This table gives the formation energy and density of 11 crystals that contain yttrium, as obtained from revPBE calculations carried out in GPAW 26.7.0.

```
crystal    structure  formation energy (eV/atom)  density (g/cm³)
Y2MgAu2Sn       P3m1                       -0.69             8.10
YGe2Pb2        P-3m1                       -0.27             7.22
Y3PbC          Pm-3m                       -0.62             6.69
LaYO3           P3m1                       -3.27             5.89
LaYAl2O6         R32                       -3.06             5.68
YSc2InN4        P4mm                       -1.11             5.61
Y3InC          Pm-3m                       -0.60             5.41
YAlO3           R-3c                       -3.08             5.14
YAlN2           R-3m                       -1.07             5.09
YAl2Ge2        P-3m1                       -0.40             4.45
Li2Y2MgSn      P-6m2                       -0.26             3.69
```

The density ranges from 3.69 g/cm³ for Li2Y2MgSn to 8.10 g/cm³ for Y2MgAu2Sn. The formation energy does not follow the density in any obvious way here. LaYAl2O6 and YSc2InN4 have nearly the same density (5.68 g/cm³ and 5.61 g/cm³), but their formation energy differs clearly: -3.06 eV/atom for LaYAl2O6 and -1.11 eV/atom for YSc2InN4.

Not all of these crystals are necessarily possible to make. Calculations like these cannot settle that, and some are known only on paper.